For 10 crystals that contain hafnium, the density and effective hole mass were calculated with r2SCAN using the unnamed code, and the results are given below.

| crystal | density (g/cm³) | hole mass (mₑ) |
|---|---|---|
| Zr2HfSnO8 (I-42m) | 7.4 | 1.641 |
| Hf3SnPb2O9 (P-3m1) | 9.5 | 0.518 |
| HfGeO4 (P-42_1m) | 8.0 | 1.991 |
| HfAl2PbO6 (R32) | 8.5 | 1.300 |
| ScHfTaO6 (P4_2nm) | 7.6 | 2.076 |
| HfTiSn2O6 (I4mm) | 6.8 | 0.518 |
| Ba3HfSn2O9 (P4/mmm) | 7.5 | 1.880 |
| Hf3Ge3N8 (Cc) | 7.1 | 1.700 |
| HfSnS4 (P2_1/m) | 5.5 | 1.030 |
| CaHf2SnO6 (Amm2) | 7.2 | 1.642 |

Within this set of crystals, the effective hole mass cannot be inferred from the density, since no clear connection between the two is present.